## Maximum gap near the Fermi level and defect formation energy for a set of silicon vacancies

The table below lists maximum gap near the Fermi level and defect formation energy for 10 silicon vacancies. All values were calculated at the PBEsol level with VASP 6.6.1.

```json
[
  {"crystal": "Si2P2S", "crystal structure": "Cmc2_1", "defect": "Si vacancy, cell of 29 atoms", "max. gap near the Fermi level (eV)": 0.44, "defect formation energy (eV)": 3.02},
  {"crystal": "NbInSi2O8", "crystal structure": "I-4m2", "defect": "Si vacancy (site 2 of 2), cell of 35 atoms", "max. gap near the Fermi level (eV)": 2.62, "defect formation energy (eV)": 14.40},
  {"crystal": "Zn2SiO4", "crystal structure": "I-42d", "defect": "Si vacancy, cell of 27 atoms", "max. gap near the Fermi level (eV)": 1.98, "defect formation energy (eV)": 14.66},
  {"crystal": "Si3Ge3N8", "crystal structure": "Pm", "defect": "Si vacancy (site 2 of 3), cell of 27 atoms", "max. gap near the Fermi level (eV)": 2.29, "defect formation energy (eV)": 11.53},
  {"crystal": "Li2SiO3", "crystal structure": "Cmc2_1", "defect": "Si vacancy, cell of 35 atoms", "max. gap near the Fermi level (eV)": 4.07, "defect formation energy (eV)": 11.35},
  {"crystal": "SiO2", "crystal structure": "C2/c", "defect": "Si vacancy (site 1 of 2), cell of 35 atoms", "max. gap near the Fermi level (eV)": 4.09, "defect formation energy (eV)": 7.49},
  {"crystal": "Si2CO6", "crystal structure": "C2", "defect": "Si vacancy, cell of 35 atoms", "max. gap near the Fermi level (eV)": 4.88, "defect formation energy (eV)": 14.78},
  {"crystal": "CaMgSi", "crystal structure": "Pnma", "defect": "Si vacancy, cell of 23 atoms", "max. gap near the Fermi level (eV)": 0.26, "defect formation energy (eV)": 2.17},
  {"crystal": "LaNbSi2O8", "crystal structure": "I-4m2", "defect": "Si vacancy (site 2 of 2), cell of 35 atoms", "max. gap near the Fermi level (eV)": 1.34, "defect formation energy (eV)": 9.15},
  {"crystal": "Si7Ge", "crystal structure": "Cm", "defect": "Si vacancy (site 5 of 7), cell of 31 atoms", "max. gap near the Fermi level (eV)": 0.52, "defect formation energy (eV)": 2.85}
]
```

The maximum gap near the Fermi level ranges from 0.26 eV for the Si vacancy in CaMgSi to 4.88 eV for the Si vacancy in Si2CO6. There is a tendency for the maximum gap near the Fermi level to be larger in crystals whose defect formation energy is higher, with some exceptions. The Si vacancy in Zn2SiO4 and the Si vacancy in SiO2 do not follow this tendency. The Si vacancy in Zn2SiO4 has the higher defect formation energy (14.66 eV against 7.49 eV), but its maximum gap near the Fermi level (1.98 eV) is smaller than that of the Si vacancy in SiO2 (4.09 eV).

The defects carry no charge, and the atoms added or removed are exchanged with the pure elements.